### Crystals of space group I4/mcm and their calculated longitudinal speed of sound, Grüneisen parameter and elastic constant C33

This table gives the longitudinal speed of sound, Grüneisen parameter and elastic constant C33 of 12 crystals of space group I4/mcm as calculated with PET-OMAD-S in UPET.

| crystal | longitudinal speed of sound (km/s) | Grüneisen parameter at 300 K | C33 (GPa) |
|---|---|---|---|
| KInSe2 | 2.9 | 1.54 | 72 |
| KAuF4 | 2.7 | 0.93 | 40 |
| Ta2Co | 4.4 | 1.87 | 306 |
| Zr2Fe | 4.5 | 1.16 | 167 |
| Ta2Be | 4.6 | 1.63 | 258 |
| InTlTe2 | 2.3 | 1.59 | 54 |
| BaZrO3 | 6.3 | 1.73 | 300 |
| Al2Cu | 5.7 | 2.09 | 155 |
| Ni2B | 6.9 | 1.99 | 386 |
| Ta2Si | 4.8 | 1.90 | 264 |
| Hf2Si | 4.4 | 1.76 | 203 |
| Mn2B | 8.2 | 1.88 | 497 |

In most pairs of crystals, the one with the higher longitudinal speed of sound also has the higher elastic constant C33. The longitudinal speed of sound of Al2Cu is higher than that of Ta2Co, 5.7 km/s compared with 4.4 km/s, and still its elastic constant C33 is lower: 155 GPa for Al2Cu, 306 GPa for Ta2Co. In the longitudinal speed of sound column, the top value is found for Mn2B and the bottom value for InTlTe2, 8.2 km/s and 2.3 km/s respectively.